Calculated values of defect formation energy and maximum shift of a host atom are given below for 10 hydrogen interstitials in crystals that contain germanium. All calculations were performed with PBEsol in GPAW.

```
crystal,crystal structure,defect,defect formation energy (eV),max. shift of a host atom (Å)
Si3Ge,Cm,"H interstitial, cell of 25 atoms",1.38,0.5
SiGe7,Cmm2,"H interstitial, −1% biaxial strain in the (110) plane, cell of 33 atoms",1.51,0.5
SiGe3,P-6m2,"H interstitial, cell of 33 atoms",1.36,0.5
Si13Ge3,Cm,"H interstitial, cell of 33 atoms",1.32,0.5
SiGe,Pm,"H interstitial, cell of 33 atoms",1.35,0.5
MgGeN2,R-3m,"H interstitial, cell of 29 atoms",2.63,0.3
Ge,diamond,"H interstitial, cell of 55 atoms",1.27,0.4
Co4Si3Ge,R3,"H interstitial, cell of 33 atoms",0.59,0.1
Si2GeC,P3m1,"H interstitial, cell of 33 atoms",0.29,0.7
HfGe2,Cmcm,"H interstitial, cell of 31 atoms",1.01,0.2
```

Within this set, the defect formation energy and the maximum shift of a host atom vary without a clear connection. Among the listed crystals, 7 contain silicon. Their mean maximum shift of a host atom is 0.5 Å, compared with 0.3 Å for the rest.

Defect energies are given for neutral defects, with atoms exchanged with the pure elements.